**Results for crystals of space group R-3m that contain oxygen: formation energy and mean nearest-neighbour distance**

Below are formation energy and mean nearest-neighbour distance for 7 crystals of space group R-3m that contain oxygen. All numbers come from our own TM calculations in VASP.

```
crystal  formation energy (eV/atom)  mean nearest-neighbour distance (Å)
LaSiO                        -2.193                               2.4017
ScSiO                        -2.151                               2.1976
Sc2AsO                       -2.036                               2.4243
LiInO2                       -1.856                               2.2096
CoPdO2                       -0.977                               1.9261
NiPdO2                       -0.735                               1.9487
CuPdO2                       -0.459                               1.9647
```

- The mean nearest-neighbour distance is largest for Sc2AsO (2.4243 Å) and smallest for CoPdO2 (1.9261 Å).
- The formation energy and the mean nearest-neighbour distance tend to move in opposite directions: a higher formation energy usually comes with a smaller mean nearest-neighbour distance.
- Compare CuPdO2 with CoPdO2: the formation energy of CuPdO2 is higher (-0.459 eV/atom against -0.977 eV/atom), and still its mean nearest-neighbour distance is larger, at 1.9647 Å against 1.9261 Å.